On the volume per atom and band gap of crystals that contain magnesium

Listed below are the volume per atom and band gap of 15 crystals that contain magnesium, each of them calculated at the PBE+D3(BJ) level with CP2K.

| crystal | volume per atom (Å³) | band gap (eV) |
|---|---|---|
| MgZnCu (Imma) | 14.7 | 0.000 |
| Mg2Sn (antifluorite) | 25.5 | 0.000 |
| CaMg (CsCl type) | 30.8 | 0.000 |
| MgTl2As2 (R-3m) | 26.7 | 0.000 |
| MgS2 (R-3m) | 20.6 | 0.874 |
| Mg4ZnSe5 (I4/m) | 20.2 | 0.917 |
| MgInS2I (P2/m) | 26.5 | 0.930 |
| MgZn2O3 (P6_3mc) | 12.2 | 1.324 |
| MgSnO2 (P2_1/m) | 16.4 | 1.718 |
| NaMgHI2 (P2/m) | 25.6 | 2.007 |
| MgGeN2 (Pna2_1) | 12.0 | 2.701 |
| MgO (Pm-3n) | 15.1 | 2.830 |
| Mg2SiO4 (spinel) | 9.6 | 4.903 |
| NaMgF3 (cubic perovskite) | 12.1 | 6.029 |
| KMgF3 (cubic perovskite) | 13.0 | 7.141 |

On the whole, crystals with a larger volume per atom tend to have a smaller band gap, although the tendency is not without exceptions. The comparison between NaMgHI2 and MgZnCu does not fit this picture. The volume per atom of NaMgHI2 is 25.6 Å³, larger than the 14.7 Å³ of MgZnCu, but the band gap of NaMgHI2 is larger, at 2.007 eV compared with 0.000 eV.

The comparison of MgO with MgZn2O3 gives a further exception. Here the larger volume per atom belongs to MgO (15.1 Å³, against 12.2 Å³ for MgZn2O3), while the band gap of MgO, at 2.830 eV, is larger than the 1.324 eV found for MgZn2O3. Taken as a group, the 4 crystals that contain oxygen show a mean volume per atom of 13.3 Å³, compared with 20.7 Å³ for the others. With PBE+D3(BJ), band gaps generally come out smaller than in measurements.